Films with (110) faces: electron affinity, ionisation energy and band gap

This table holds calculated values for 10 films with (110) faces. It gives their electron affinity, ionisation energy and band gap. HSEsol in VASP was used. The crystal structures were relaxed beforehand with a different method, PBEsol.

```
crystal,crystal structure,film,electron affinity (eV),ionisation energy (eV),band gap (eV)
CaCl2(110),fluorite,11.7 Å,1.359,7.10,5.7
AlSb(110),zinc blende,6.5 Å,5.029,5.30,0.3
AgBr(110),–,"14 Å, Ag at the surface",4.355,6.27,1.9
GaCuSe2(110),I-42d,5.9 Å,4.693,6.08,1.4
AlN(110),rock salt,7.2 Å,3.423,5.33,1.9
ZnSe(110),zinc blende,10.0 Å,3.531,6.36,2.8
Pb2SeS(110),P4/mmm,6.0 Å,2.949,4.76,1.8
ScInN2(110),P4/mmm,11.4 Å,3.389,4.26,0.9
Hg2TeSe(110),Pmc2_1,7.8 Å,4.366,5.59,1.2
HfTiO4(110),I4_1md,7.1 Å,4.590,8.77,4.2
```

The ionisation energy is highest for HfTiO4(110) (8.77 eV) and lowest for ScInN2(110) (4.26 eV). Crystals with a higher ionisation energy mostly have a larger band gap. GaCuSe2(110) is an exception. Its ionisation energy is higher than that of AlN(110) (6.08 eV against 5.33 eV). But its band gap is smaller: 1.4 eV against 1.9 eV.